The table lists the change in volume per atom and distance to the site's neighbours of 10 point defects in crystals that contain sulfur, calculated with r2SCAN in the unnamed code.

\begin{tabular}{lrrrr}
\hline
crystal & crystal structure & defect & change in volume (\%) & mean distance to neighbours (Å) \\
\hline
HgS & zinc blende & 12.5\% Pb & 4.096 & 2.78 \\
Mg3TeS2 & P3m1 & Sb-doped, cell of 24 atoms & 2.530 & 3.00 \\
PdS & P4\_2/m & Sb-doped, cell of 32 atoms & 2.237 & 2.55 \\
AlAgS2 & P3m1 & Hg-doped, cell of 36 atoms & 2.182 & 2.66 \\
Mg6Se5S & C2/m & Sb-doped, cell of 48 atoms & 2.046 & 2.86 \\
ZnS & P6\_3mc & Sb-doped, cell of 48 atoms & 1.644 & 2.54 \\
MgS & rock salt & 6.25\% As & 1.305 & 2.66 \\
CuInS2 & I-42d & Ir-doped, cell of 32 atoms & 0.767 & 2.31 \\
CdS & zinc blende & Si-doped, cell of 32 atoms & 0.246 & 2.53 \\
Ba2CuHgS4 & P4/mmm & As-doped, cell of 32 atoms & -0.571 & 2.43 \\
\hline
\end{tabular}

The data show a general trend of distance to the site's neighbours rising with change in volume per atom. For Sb-doped PdS and Sb-doped Mg6Se5S the trend does not hold: Sb-doped PdS has the larger change in volume per atom (2.237 %, 2.046 % for Sb-doped Mg6Se5S), and its distance to the site's neighbours of 2.55 Å is smaller than the 2.86 Å of Sb-doped Mg6Se5S. The change in volume per atom ranges from −0.571 % for As-doped Ba2CuHgS4 to 4.096 % for HgS with 12.5% Pb.